# Results for crystals that contain sulfur, band gaps

Calculated here with LDA (VWN) in FLEUR: band gaps of 7 crystals that contain sulfur, one row per crystal. No relaxation was part of these runs. The structures had already been relaxed with PBE. Mean atomic mass comes from the chemical formula, not from the calculations.

\begin{tabular}{lrrr}
\hline
crystal & structure & mean atomic mass (u) & band gap (eV) \\
\hline
Pb2SeS & Pmmn & 131.4 & 0.3 \\
Pb3SeS2 & Imm2 & 127.4 & 0.3 \\
KBiS2 & R-3m & 78.0 & 1.3 \\
GaIn4CuS8 & F-43m & 60.6 & 0.0 \\
Zn5PbS6 & P3m1 & 60.5 & 0.6 \\
Zn5CdS6 & P3m1 & 52.6 & 1.3 \\
Mg4Se3S & Pm-3m & 45.8 & 1.7 \\
\hline
\end{tabular}

At the top of the range sits Mg4Se3S, with a band gap of 1.7 eV. GaIn4CuS8 is at the bottom with 0.0 eV. Crystals with a larger band gap tend to have a lower mean atomic mass, though not in every case. An exception is Pb2SeS against GaIn4CuS8. Its band gap is larger (0.3 eV against 0.0 eV), yet its mean atomic mass is higher (131.4 u against 60.6 u). Those that contain lead, 3 in number, average a band gap of 0.4 eV. For the other crystals the mean is 1.1 eV.